# Formation energy and volume per atom: crystals of space group C2

This table holds calculated formation energy and volume per atom for 18 crystals of space group C2. The method is PET-OMAD-S+D3(BJ), and the program is UPET. Unlike the other columns, the mean atomic mass is taken from the formula alone.

```
crystal         formation energy (eV/atom)  mean atomic mass (u)  volume per atom (Å³)
Mg2Cd2Te3Se                         -0.582                 91.90                  30.8
SiSnPb2Cl12                         -1.136                 61.66                  28.7
Ga2In4Sb3As3                        -0.079                 99.06                  28.2
In2CuAuTe2Se2                       -0.147                112.91                  27.3
Al3InSb2As2                         -0.149                 73.64                  26.2
AlGaInSbAs2                         -0.148                 80.52                  25.6
AlGa3In2Sb2As4                      -0.132                 84.08                  25.6
Al2In4B2Sb3As5                       0.069                 79.67                  23.9
GaAg2BTe2Se2                        -0.046                 88.68                  23.1
Al3InAs2P2                          -0.359                 50.94                  22.1
Si2GeS6                             -0.584                 35.68                  20.4
Ga2Cu2SeS3                          -0.599                 55.21                  18.4
Al2Ga4P5N                           -0.451                 41.81                  17.8
Al3InAs2N2                          -0.587                 46.70                  16.2
Al2Ga4PN5                           -0.716                 36.16                  12.2
MgZn5Al4N8                          -0.646                 31.73                  12.0
Zr3Si3N8                            -1.347                 33.57                  11.5
Hf3Si3N8                            -1.404                 52.27                  11.3
```

The volume per atom ranges from 11.3 Å³ for Hf3Si3N8 up to 30.8 Å³ for Mg2Cd2Te3Se. Crystals with a larger volume per atom mostly have a higher mean atomic mass too. GaAg2BTe2Se2 and SiSnPb2Cl12 are one counterexample. The volume per atom of SiSnPb2Cl12 (28.7 Å³) is larger than that of GaAg2BTe2Se2 (23.1 Å³), but the mean atomic mass of SiSnPb2Cl12 (61.66 u) is lower than that of GaAg2BTe2Se2 (88.68 u). Same volume per atom within a small margin, 28.7 Å³ for SiSnPb2Cl12 and 28.2 Å³ for Ga2In4Sb3As3, but a clear gap in mean atomic mass: 61.66 u and 99.06 u. Split the table: 6 crystals contain nitrogen. Their mean volume per atom is 13.5 Å³, against 25.0 Å³ for the rest.